## Crystals of three elements: calculated volume per atom and density

We calculated the volume per atom and density of 14 crystals of three elements with SevenNet-l3i5, using SevenNet, and collect the results in the table below.

```
crystal	volume per atom (Å³)	density (g/cm³)
ScHf3Al12 (P4mm)	17.3	5.423
MgMnGe (P4/nmm)	16.3	5.145
Cu5AuSn2 (Amm2)	15.5	10.048
AlCuAg (R3m)	15.1	7.254
K2HfF6 (C2/c)	15.0	4.572
Ti2InN (R3m)	14.6	6.372
TiSnO2 (P-6)	14.6	5.643
Al2SnC2 (P-3m1)	13.5	4.822
NiRhAs (P4/nmm)	13.4	9.761
YTiO3 (P6_3/mmc)	13.0	4.713
Sc5In2N7 (C2/m)	12.0	5.472
ZrGeO4 (Pmn2_1)	11.5	5.473
Ga3InN4 (C2/m)	11.2	7.022
LiNbO2 (P3m1)	10.6	5.187
```

Values of the volume per atom span the interval between 10.6 Å³, found for LiNbO2, and 17.3 Å³, found for ScHf3Al12. The density and the volume per atom vary largely independently of one another in the present data. The density follows from the mean atomic mass divided by the volume per atom. With the mass in u and the volume in Å³, multiplying by 1.6605 gives the density in g/cm³. Averaged over the 4 crystals that contain oxygen, the volume per atom is 12.4 Å³, against 14.4 Å³ for the others.